# Calculated band gap, lattice parameter c, lattice parameter b and volume per atom for crystals of space group Pmm2 that contain phosphorus

The workflow computed band gap, lattice parameter c, lattice parameter b and volume per atom for 7 crystals of space group Pmm2 that contain phosphorus. It used PBE+D3(BJ) as the method and the unnamed code as the program. The results are collected in the following table.

```
crystal,band gap (eV),c (Å),b (Å),volume per atom (Å³)
SrHgPBr,0.470,4.36,5.917,29.233
AlB3PN3,1.462,5.03,6.349,11.146
AlB3P2N2,0.558,5.34,6.224,12.663
GaB3P2N2,0.538,5.35,6.361,13.005
InB3P2N2,0.542,5.63,6.115,13.581
AlB3As2P2,0.000,6.13,6.865,17.904
AlB3Sb2P2,0.000,6.55,6.787,19.334
```

In this table, a larger volume per atom tends to go with a smaller band gap. The tendency has exceptions. SrHgPBr and AlB3As2P2 are an example of an exception. Although the volume per atom of SrHgPBr is larger, at 29.233 Å³ against 17.904 Å³, its band gap is larger, at 0.470 eV against 0.000 eV. Of the crystals in the table, 4 contain nitrogen. Their mean band gap is 0.775 eV. For the rest the mean is 0.157 eV. Along the series AlB3P2N2 0.558 eV, GaB3P2N2 0.538 eV, InB3P2N2 0.542 eV, one element is replaced by a heavier member of its group. The band gap changes direction within the series.